## Mean nearest-neighbour distance and formation energy calculated for crystals that contain germanium

Using SevenNet with SevenNet-l3i5, we computed the mean nearest-neighbour distance and formation energy of 9 crystals that contain germanium, and the table reports the results.

```
crystal       structure  mean nearest-neighbour distance (Å)  formation energy (eV/atom)
Mg2ZnGeO4           R3m                               2.1622                      -1.799
GeSn2S3           P-3m1                               2.8396                      -0.338
BaAg2GeSe2S2       Fmm2                               2.5231                      -0.751
TiGe3O8            Immm                               1.9088                      -1.942
HfGeO4            P-4m2                               1.9541                      -2.338
Si2GeCO8             P3                               1.5305                      -1.976
CoNiGe2          Pmn2_1                               2.3501                      -0.279
Co3Pd2Si3Ge2       Cmmm                               2.3715                      -0.300
SiGe2SnO8            P1                               1.7246                      -1.816
```

Among these crystals, CoNiGe2 has the highest formation energy, -0.279 eV/atom, and HfGeO4 the lowest, -2.338 eV/atom. Crystals with a higher formation energy tend to have a larger mean nearest-neighbour distance as well, although the trend is not strict. CoNiGe2 runs against this trend. Its formation energy is higher than that of GeSn2S3 (-0.279 eV/atom against -0.338 eV/atom), yet its mean nearest-neighbour distance is smaller (2.3501 Å against 2.8396 Å). Averaged over the 5 crystals that contain oxygen, the formation energy is -1.974 eV/atom. For the remaining crystals, the average is -0.417 eV/atom.